For 6 crystals of space group Amm2, the lattice parameter c and minimum direct gap were calculated with PBE+D3 using SIESTA, and the results are given below.

```
crystal,c (Å),minimum direct gap (eV)
Cs2BaSnBr5Cl,11.71,1.9
Cs2SnPbBr5Cl,11.43,0.9
Ga3InAsP3,11.38,0.8
Cs2CdSnBr5Cl,11.04,1.7
B2PN,9.02,1.3
RbK5S6,8.59,1.8
```

No clear relation between minimum direct gap and lattice parameter c was seen in this table. Of the entries, 3 contain chlorine. Their mean lattice parameter c was 11.39 Å, compared with 9.66 Å for the others. Cs2BaSnBr5Cl had the largest lattice parameter c in the table (11.71 Å), and RbK5S6 had the smallest lattice parameter c (8.59 Å).